## Densities of states near the Fermi level for crystals of space group I-4m2

Calculations with LDA in VASP supplied the densities of states near the Fermi level shown here for 10 crystals of space group I-4m2. All crystal structures had been relaxed with PBEsol before these calculations. Only the formula is needed for the mean atomic mass, so it is not a result of the calculations.

| crystal | DOS within 0.2 eV of the Fermi level (states/eV per atom) | mean atomic mass (u) |
|---|---|---|
| TiNbO4 | 0.687 | 34.13 |
| BaSrSi4 | 0.290 | 56.22 |
| ScBSe3 | 0.314 | 58.54 |
| KMnCoAs2 | 0.541 | 60.56 |
| GaSnSbS4 | 0.245 | 62.63 |
| RbLiCuBr4 | 0.412 | 67.94 |
| HfCoNiSi2 | 0.749 | 70.46 |
| BaNiAgP2 | 0.625 | 73.17 |
| RbCuAgBr4 | 0.190 | 82.36 |
| GaSb | 0.390 | 95.74 |

At 0.749 states/eV per atom, the density of states near the Fermi level of HfCoNiSi2 is the highest listed. RbCuAgBr4 sits at the other end with 0.190 states/eV per atom. In this set, knowing the mean atomic mass of a crystal says little about its density of states near the Fermi level.